## Table of density and mean nearest-neighbour distance for crystals that contain indium

The table lists the density and mean nearest-neighbour distance of 11 crystals that contain indium, calculated with GFN1-xTB in tblite. The mean atomic mass comes from the formula alone, not from the calculations.

| crystal | density (g/cm³) | mean atomic mass (u) | mean nearest-neighbour distance (Å) |
|---|---|---|---|
| In4SbP3 (Cm) | 5.0 | 84.2 | 2.602 |
| In2AsP (Ama2) | 5.1 | 83.9 | 2.590 |
| GaIn3As3N (R3m) | 5.7 | 81.6 | 2.433 |
| InP (rock salt) | 6.0 | 72.9 | 2.718 |
| Ga4InAs4P (I-4) | 5.0 | 72.4 | 2.464 |
| Ga3InAs2P2 (Pm) | 4.7 | 67.0 | 2.442 |
| Al2Ga2InAs4P (Cm) | 4.6 | 63.9 | 2.415 |
| AlIn2As2P5 (R3m) | 4.2 | 56.1 | 2.373 |
| Al3Ga2InAs3P3 (P1) | 4.0 | 54.4 | 2.412 |
| Ga3InO6 (R3) | 6.3 | 42.0 | 1.925 |
| Al3InP4 (P-4m2) | 2.9 | 40.0 | 2.427 |

The mean atomic mass and the mean nearest-neighbour distance tend to rise together. An exception: AlIn2As2P5, with a higher mean atomic mass than Al3InP4 (56.1 u against 40.0 u), has a mean nearest-neighbour distance of 2.373 Å, which is smaller than the 2.427 Å of Al3InP4.